## Calculated values of change in volume per atom and distance to the site's neighbours across point defects in crystals that contain molybdenum

The table lists the change in volume per atom and distance to the site's neighbours of 9 point defects in crystals that contain molybdenum. We calculate all values with r2SCAN+D3(BJ) in VASP.

```
crystal    crystal structure                      defect  change in volume (%)  mean distance to neighbours (Å)
ReW2MoSe8               Pmm2  Cl-doped, cell of 24 atoms                  −1.2                           2.5027
TaMoTeS3                P3m1   N-doped, cell of 24 atoms                  −1.1                           2.0303
NbW2MoSe8               Pmm2   P-doped, cell of 24 atoms                  −0.9                           2.4026
W3MoSe4S4                 Pm   P-doped, cell of 24 atoms                  −0.6                           2.4037
TaMoSe3S                P3m1   P-doped, cell of 24 atoms                   0.3                           2.4308
MoSe2               P6_3/mmc  Ir-doped, cell of 24 atoms                   0.4                           2.5350
MoSeS                 P6_3mc  Br-doped, cell of 24 atoms                   1.3                           2.6318
Mo2SeS3               P2_1/m  Te-doped, cell of 24 atoms                   2.0                           2.6933
WMo3Se2S6               Pmm2  Bi-doped, cell of 24 atoms                   2.7                           2.8615
```

A larger change in volume per atom mostly goes with a larger distance to the site's neighbours in this set. One exception is P-doped NbW2MoSe8: its change in volume per atom is larger than that of Cl-doped ReW2MoSe8 (−0.9 % against −1.2 %), yet its distance to the site's neighbours is smaller (2.4026 Å against 2.5027 Å). The largest distance to the site's neighbours belongs to Bi-doped WMo3Se2S6 (2.8615 Å) and the smallest distance to the site's neighbours to N-doped TaMoTeS3 (2.0303 Å).